### Calculated lattice parameter c and net spin moment per atom for crystals of space group P-6m2 that contain silicon

For each of 8 crystals of space group P-6m2 that contain silicon, the table gives the lattice parameter c and net spin moment per atom as calculated with PBEsol in the unnamed plane-wave code.

```
crystal,c (Å),net moment per atom (μB)
GaFe2Si,7.713,0.74
Fe2SiSn,7.760,0.55
Fe2SiGe,7.674,0.57
TiPd6Si3Ge3,7.858,0.06
Ti2Co2SiGe,4.978,0.41
Co2Pt2SiGe,5.270,0.23
Co2Ni2SiGe,4.965,0.08
Co2Pd2SiGe,5.185,0.17
```

Knowing the net spin moment per atom of a crystal in this set says little about its lattice parameter c. Along Co2Ni2SiGe 0.08 μB, Co2Pd2SiGe 0.17 μB, Co2Pt2SiGe 0.23 μB, where one element moves down its group, the net spin moment per atom rises step by step.